We calculated the band gaps for 10 crystals of four elements using PBEsol in GPAW 26.7.0 with local orbitals, and the results are gathered in the table. The geometries used here come from an earlier relaxation with PBE, not with the method that produced the tabulated values. Unlike the other columns, the mean atomic mass comes from the formula alone and needs no calculation.

\begin{tabular}{lrrr}
\hline
crystal & structure & mean atomic mass (u) & band gap (eV) \\
\hline
ZrHgB2O6 & R-3 & 40.94 & 2.19 \\
AlGa3As2P2 & Pmm2 & 55.99 & 1.07 \\
AlGa3As2P2 & Fmm2 & 55.99 & 1.11 \\
GaInTl2Se4 & I-42m & 113.65 & 0.57 \\
NaCuHgI4 & P222 & 113.53 & 0.71 \\
CoPb2TeO6 & Fm-3m & 69.69 & 0.00 \\
AlGa3As2P2 & I2\_12\_12\_1 & 55.99 & 1.11 \\
GaInSbP & R3m & 84.32 & 0.00 \\
MnCoPI & P3m1 & 67.94 & 0.00 \\
SrTiBePb2 & P4/nmm & 111.78 & 0.00 \\
\hline
\end{tabular}

Crystals with a higher mean atomic mass tend to have a smaller band gap, though the trend has exceptions. Compare NaCuHgI4 with MnCoPI. The mean atomic mass is 113.53 u for NaCuHgI4 and 67.94 u for MnCoPI, so NaCuHgI4 has the higher mean atomic mass. Even so, its band gap is larger: 0.71 eV against 0.00 eV. There is also an exception in GaInTl2Se4 relative to CoPb2TeO6. Its mean atomic mass of 113.65 u is higher than the 69.69 u of CoPb2TeO6, but its band gap of 0.57 eV is larger than CoPb2TeO6's 0.00 eV.